The values in the table are not measured but calculated: minimum optical phonon frequency, formation energy and mean nearest-neighbour distance for 16 crystals that contain iron, obtained with PET-OMat-S in UPET 0.3.1.

```
crystal      structure  min. optical phonon at Γ (cm⁻¹)  formation energy (eV/atom)  mean nearest-neighbour distance (Å)
FeCo2S4           C2/m                           130.24                     -0.4106                                2.236
Fe2CoPt           Cmcm                            65.42                     -0.0701                                2.470
Fe2CoSi          F-43m                           256.42                     -0.3738                                2.430
FeBC            P6_3mc                            96.99                      0.0702                                1.754
Fe11NiPt4         Pmmm                            49.05                     -0.1026                                2.613
MnFe2CoPt2      P4/mmm                            61.14                     -0.1907                                2.580
FeRe3Si4            R3                           108.55                     -0.3062                                2.378
FeSb2             Pnnm                            89.22                     -0.0250                                2.567
FePt3B4             Pm                            72.37                     -0.0008                                2.009
Fe7CoB4           Cmm2                           112.69                     -0.3022                                2.142
FeCoSi4           R-3m                           100.09                     -0.3471                                2.330
Fe4Ni             Fmmm                            50.26                      0.0009                                2.446
Mn2Fe2Ni3Pd       P4mm                            73.61                     -0.0386                                2.532
Fe2NiPd           P3m1                           -70.81                      0.0644                                2.541
FeNi9            P-6m2                            41.11                      0.0150                                2.484
Fe9CoPt2        P4/mmm                            90.92                     -0.0600                                2.518
```

The highest formation energy in the table is that of FeBC, at 0.0702 eV/atom. At the other end stands FeCo2S4, with -0.4106 eV/atom. On the whole, the minimum optical phonon frequency decreases as the formation energy increases. A case that runs against it is FeBC, whose formation energy of 0.0702 eV/atom exceeds the -0.1026 eV/atom of Fe11NiPt4, while its minimum optical phonon frequency of 96.99 cm⁻¹ is higher than the value for Fe11NiPt4, 49.05 cm⁻¹.

When you meet a negative number among the phonon frequencies in the table, read it as an imaginary frequency. The structure in this form is then not stable.